### Calculated work function and density of states near the Fermi level for films that contain cobalt

For 12 films that contain cobalt, the table reports the work function and density of states near the Fermi level, computed at the rev-vdW-DF2 level in VASP. Prior to these calculations, all structures had been relaxed using PBEsol.

| crystal | crystal structure | film | work function (eV) | DOS within 0.2 eV of the Fermi level (states/eV per atom) |
|---|---|---|---|---|
| Co2Cu(001) | P2/m | 18.2 Å | 5.151 | 1.120 |
| Fe3CoNiPd(010) | Amm2 | 7.3 Å | 4.845 | 1.038 |
| AlCo(10-10) | R-3m | 6.2 Å | 4.481 | 1.006 |
| CoWP(010) | Pnma | 3.7 Å | 4.802 | 0.996 |
| ZrCo2Si2(100) | I4/mmm | 9.3 Å | 4.729 | 0.917 |
| Al3CoRu2(100) | Cmmm | 8.3 Å | 4.944 | 0.912 |
| HfCo(110) | CsCl type | 8.8 Å | 4.156 | 0.691 |
| Al3CoNi2(10-10) | P-3m1 | 17.5 Å | 4.622 | 0.637 |
| Co2NiSi6(11-20) | P-3m1 | 5.7 Å | 5.032 | 0.532 |
| CoNiSi2(010) | Pmc2_1 | 11.5 Å | 4.475 | 0.491 |
| CoSi2(110) | fluorite | 5.6 Å | 5.046 | 0.475 |
| CoNiSi4(110) | I4_1/amd | 7.6 Å | 5.171 | 0.379 |

The density of states near the Fermi level does not follow the work function in any evident way within this set. A similar work function does not imply a similar density of states near the Fermi level: AlCo(10-10) (4.481 eV, 1.006 states/eV per atom) and CoNiSi2(010) (4.475 eV, 0.491 states/eV per atom) are an example.